# Crystals that contain boron and their calculated mean nearest-neighbour distance and effective hole mass

The table below lists the mean nearest-neighbour distance and effective hole mass of 14 crystals that contain boron, all calculated with PBEsol in VASP.

| crystal | structure | mean nearest-neighbour distance (Å) | hole mass (mₑ) |
|---|---|---|---|
| B3Sb2As | I-4m2 | 2.183 | 0.213 |
| Al2B2Sb2AsP | R3m | 2.189 | 0.237 |
| Al2BAs2P | P3m1 | 2.236 | 0.242 |
| B4P3N | Pmm2 | 1.772 | 0.288 |
| AlGa4BP6 | Cm | 2.225 | 0.297 |
| B4P3N | P6_3mc | 1.734 | 0.330 |
| AlBP2 | R3m | 2.076 | 0.346 |
| B6Bi | R-3m | 1.818 | 0.472 |
| B6Sb | R-3m | 1.811 | 0.517 |
| FeBO3 | R-3c | 1.512 | 0.860 |
| KMgBO3 | P6_3/mmc | 1.722 | 1.249 |
| Nb2B2SO7 | Cm | 1.599 | 1.274 |
| Al3In2BN6 | P1 | 1.808 | 1.823 |
| AlInB2O6 | R-3 | 1.516 | 2.598 |

Across the table, the mean nearest-neighbour distance ranges from 1.512 Å for FeBO3 to 2.236 Å for Al2BAs2P. There is a general tendency for the mean nearest-neighbour distance to be smaller where the effective hole mass is larger. AlBP2 and B4P3N (Pmm2) run against this tendency. Although the effective hole mass of AlBP2 is larger, 0.346 mₑ as against 0.288 mₑ, its mean nearest-neighbour distance (2.076 Å) is larger than that of B4P3N (Pmm2) (1.772 Å). The same holds for B6Sb relative to B4P3N (P6_3mc), where the effective hole mass is larger for B6Sb (0.517 mₑ versus 0.330 mₑ) while the mean nearest-neighbour distance is larger for B6Sb, at 1.811 Å against 1.734 Å.